**Computed formation energy, lattice parameter a and Fermi velocity for selected crystals with the fluorite structure**

The values in the table were not taken from experiment but calculated with SCAN in VASP 6.6.1: they gave the formation energy, lattice parameter a and Fermi velocity of 6 crystals with the fluorite structure.

| crystal | formation energy (eV/atom) | a (Å) | mean Fermi velocity (×10⁵ m/s) |
|---|---|---|---|
| HfSi2 | 0.325 | 6.2050 | 4.40 |
| MoSi2 | 0.455 | 5.8087 | 4.47 |
| CoGe2 | -0.147 | 5.5798 | 6.48 |
| CoCu2 | 0.527 | 5.4937 | 7.78 |
| NiSi2 | -0.349 | 5.3770 | 6.74 |
| CoSi2 | -0.423 | 5.2997 | 7.97 |

The table showed a tendency for the Fermi velocity to be lower in crystals whose lattice parameter a was larger. One exception was CoCu2. Its lattice parameter a of 5.4937 Å was larger than the 5.3770 Å of NiSi2, but its Fermi velocity of 7.78 ×10⁵ m/s was higher than the 6.74 ×10⁵ m/s of NiSi2. The 3 crystals that contain cobalt had a mean lattice parameter a of 5.4577 Å, against 5.7969 Å for the rest. Of all entries, HfSi2 had the largest lattice parameter a (6.2050 Å) and CoSi2 the smallest lattice parameter a (5.2997 Å).